For 9 crystals that contain calcium, the band gap, mean nearest-neighbour distance and density were calculated with r2SCAN+D3(BJ) using GPAW and are given below. The mean atomic mass requires no calculation, as the formula determines it.

```
crystal,band gap (eV),mean atomic mass (u),mean nearest-neighbour distance (Å),density (g/cm³)
CaTe (rock salt),1.9,84,3.1717,4.36
CsCaBr3 (cubic perovskite),5.3,83,3.0725,3.75
CaAl2 (cubic Laves),0.0,31,2.9678,2.50
Ca3SbP (Pmm2),0.6,55,2.9175,2.66
CaZn2As2 (P-3m1),0.9,64,2.5925,5.22
Ca2N (R-3m),0.0,31,2.4167,2.21
CaMg2SbN (P4/mmm),0.5,45,2.4079,4.07
CaMg2PN (P4/mmm),0.8,27,2.3094,2.72
CaAl2C2 (P-3m1),1.2,24,2.1749,3.05
```

Crystals with a larger band gap tend to have a higher density as well. The trend does not hold for CsCaBr3 and CaZn2As2. Although the band gap of CsCaBr3 is larger (5.3 eV versus 0.9 eV), its density, 3.75 g/cm³, is lower than that of CaZn2As2, 5.22 g/cm³. CaMg2PN and CaMg2SbN break the trend as well: the band gap of CaMg2PN is larger (0.8 eV against 0.5 eV), while its density is lower (2.72 g/cm³ against 4.07 g/cm³).